Calculated values of the density and volume per atom for 12 crystals that contain iron are summarized below. The calculations used MEAM as implemented in LAMMPS. The mean atomic mass needs no calculation, since it follows from the chemical formula alone.

| crystal | density (g/cm³) | mean atomic mass (u) | volume per atom (Å³) |
|---|---|---|---|
| FeCo2Ni (P4/mmm) | 8.6 | 58.1 | 11.221 |
| Fe3Ni5 (Pmm2) | 8.4 | 57.6 | 11.370 |
| FeCo (Pmm2) | 8.3 | 57.4 | 11.449 |
| FeCo (Imma) | 8.2 | 57.4 | 11.556 |
| MnFe2Co3 (Cmmm) | 8.2 | 57.2 | 11.561 |
| MnFe4Co3 (Pm) | 8.1 | 56.9 | 11.593 |
| Fe4Co (C2/m) | 8.1 | 56.5 | 11.614 |
| Fe4CoNi (Amm2) | 8.1 | 56.8 | 11.629 |
| Mn2Fe4CoNi (Pmmm) | 8.0 | 56.4 | 11.672 |
| Fe3Ni (Cu3Au type) | 8.0 | 56.6 | 11.743 |
| CrFe3 (Fm-3m) | 7.7 | 54.9 | 11.793 |
| AlFe3 (Fm-3m) | 6.8 | 48.6 | 11.932 |

The values of the volume per atom span a range between FeCo2Ni, at 11.221 Å³, and AlFe3, at 11.932 Å³. The volume per atom and the density broadly move in opposite directions: a larger volume per atom usually goes with a lower density.